For 12 crystals that contain silicon, the minimum direct gaps were calculated with HSE06 using VASP. The results are given below. All structures were relaxed with PBEsol before these calculations. The mean atomic mass in the table is taken from the chemical formula, not from the calculations.

```
crystal	structure	mean atomic mass (u)	minimum direct gap (eV)
Si5GeN8	Cc	23.2	5.863
TiSiO4	P6_3mc	23.3	5.795
ZrSi5N8	F-43m	24.6	4.745
SiGeO4	P-42_1m	27.5	4.877
Si2GeC3	P6_3mc	27.5	4.250
GeSiC2	P-4m2	31.2	2.638
WSi2O6	C222	37.3	2.298
HfSiO4	P-4m2	45.1	4.119
Si3Ge2	C2/m	45.9	1.434
Si4Ge3Sn	Pm	56.1	0.706
TiPdSi	half-Heusler	60.8	2.110
SiGe5	P3m1	65.2	1.058
```

At 5.863 eV, the minimum direct gap of Si5GeN8 is the largest in the set. That of Si4Ge3Sn, 0.706 eV, is the smallest. Across the table, the mean atomic mass generally falls as the minimum direct gap rises. SiGeO4 and ZrSi5N8 run against this tendency: SiGeO4 has the larger minimum direct gap (4.877 eV against 4.745 eV), yet its mean atomic mass is higher (27.5 u against 24.6 u).